### The volumes per atom of crystals of space group P6/mmm

Below are calculated volumes per atom for 9 crystals of space group P6/mmm. The calculations used PBE and ran in VASP. No calculation went into the mean atomic mass. The formula determines it.

\begin{tabular}{lrr}
\hline
crystal & volume per atom (Å³) & mean atomic mass (u) \\
\hline
NaMg2Si2 & 25.7 & 25.55 \\
KNi2 & 22.9 & 52.16 \\
Li5Ru2 & 18.5 & 33.83 \\
Sc2Pb & 24.1 & 99.04 \\
HgTe & 34.5 & 164.09 \\
MnSi4 & 14.8 & 33.46 \\
BaHf3O2 & 17.8 & 117.47 \\
Cs2H3 & 41.7 & 53.77 \\
AgCl & 22.6 & 71.66 \\
\hline
\end{tabular}

Knowing the mean atomic mass of a crystal in this table tells you little about its volume per atom.